**Computed lattice parameter a, formation energy and band gap across crystals of space group I-4**

Calculated lattice parameter a, formation energy and band gap for 21 crystals of space group I-4 (LDA, GPAW 26.7.0). The mean atomic mass needs no calculation beyond the formula.

| crystal | a (Å) | formation energy (eV/atom) | mean atomic mass (u) | band gap (eV) |
|---|---|---|---|---|
| YTaSi2O8 | 4.7038 | -3.305 | 37.83 | 3.5 |
| SiGeSn2O8 | 4.7207 | -2.165 | 38.84 | 1.9 |
| YTaSiGeO8 | 4.7717 | -3.046 | 41.55 | 3.5 |
| YTaGe2O8 | 4.8331 | -2.785 | 45.26 | 3.5 |
| AlPO4 | 4.9623 | -2.884 | 20.33 | 5.7 |
| AgAuHgSiS4 | 5.5188 | -0.347 | 82.72 | 0.2 |
| AlInCdSe4 | 5.6274 | -0.656 | 81.44 | 1.3 |
| Ga4SbAsP2 | 5.6391 | -0.284 | 67.19 | 0.7 |
| TiHg2Se4 | 5.6458 | -0.466 | 109.28 | 0.5 |
| YInAg2S4 | 5.6748 | -0.860 | 68.46 | 1.3 |
| In2CdSe4 | 5.7400 | -0.529 | 93.99 | 0.7 |
| Mg2SiPbP4 | 5.7659 | -0.266 | 50.97 | 0.9 |
| LiIn2AgSe4 | 5.9301 | -0.600 | 82.54 | 0.7 |
| Mg2SiSnAs4 | 5.9361 | -0.290 | 61.89 | 1.1 |
| YInAg2Se4 | 5.9497 | -0.656 | 91.92 | 0.9 |
| In4Sb2AsP | 6.1757 | -0.144 | 101.09 | 0.0 |
| AgAuHgSiTe4 | 6.2178 | -0.049 | 130.49 | 0.0 |
| LiIn2AgTe4 | 6.3232 | -0.399 | 106.86 | 0.8 |
| Si5GeN8 | 6.4759 | -1.151 | 23.22 | 3.6 |
| ZrSi5N8 | 6.6521 | -1.281 | 24.55 | 3.3 |
| NaSrLiGeS4 | 6.7077 | -1.324 | 39.80 | 2.2 |

There is a general tendency here for a higher formation energy to go with a smaller band gap. The trend fails for Mg2SiPbP4 and TiHg2Se4. Although the formation energy of Mg2SiPbP4 is higher (-0.266 eV/atom, against -0.466 eV/atom), its band gap is larger, at 0.9 eV against 0.5 eV. Averaged over the 5 crystals that contain oxygen, the formation energy is -2.837 eV/atom. The remaining crystals average -0.581 eV/atom.